For 7 films that contain vanadium, the table gives the surface energy and mean nearest-neighbour distance. These are calculated values, obtained with MEAM in LAMMPS.

```
crystal     crystal structure   film  surface energy (J/m²)  mean nearest-neighbour distance (Å)
VCo3(100)              I4/mmm  6.9 Å                  2.362                                 2.33
VNi2(010)                Immm  5.3 Å                  2.539                                 2.53
V8Pt(101)              I4/mmm  5.7 Å                  2.651                                 2.53
V4Pd5(001)             I4/mmm  3.7 Å                  2.281                                 2.58
VPd3(100)              I4/mmm  3.8 Å                  2.164                                 2.63
VPt3(111)          Cu3Au type  9.1 Å                  2.060                                 2.67
VPt2(010)                Immm  9.4 Å                  2.702                                 2.68
```

Within this table, the surface energy and the mean nearest-neighbour distance look unrelated. At 2.68 Å, VPt2(010) tops the table in mean nearest-neighbour distance, while VCo3(100) sits at the bottom with 2.33 Å.